## Computed values of band gaps, crystals that contain zirconium

For 11 crystals that contain zirconium, we calculated the band gaps with PBE0, using VASP 6.6.1. The results are collected in the following table. All calculations start from structures relaxed beforehand with PBE. The mean atomic mass is taken from the formula of each crystal rather than from the calculations.

```
crystal       structure  mean atomic mass (u)  band gap (eV)
ZrHfTiNi3Sn3         Cm                  94.4           1.26
Zr2HfNi3Sn3        Imm2                  99.2           1.26
ZrHfSe4            Pmmn                  97.6           1.71
ZrSiC2           P6_3mc                  35.8           2.23
Ba2ZrSnO6        P4/mmm                  58.1           4.17
SrZrTiPbO6         Pmm2                  53.0           4.46
Zr2TiSiO8          Cmm2                  32.2           4.49
ZrHfGe2O8          Cmm2                  45.2           4.75
ZrTi2O6            C222                  31.4           6.02
ZrHf3O8           P-4m2                  62.9           6.76
Li8ZrO6             R-3                  16.2           7.35
```

The mean band gap is 5.43 eV for the 7 crystals that contain oxygen and 1.61 eV for all others. The mean atomic mass and the band gap tend to move in opposite directions: where the mean atomic mass is higher, the band gap is usually smaller. An exception: ZrHf3O8 has a mean atomic mass of 62.9 u and ZrSiC2 one of 35.8 u, so the mean atomic mass of ZrHf3O8 is higher. Even so, the band gap of ZrHf3O8 (6.76 eV) is larger than that of ZrSiC2 (2.23 eV).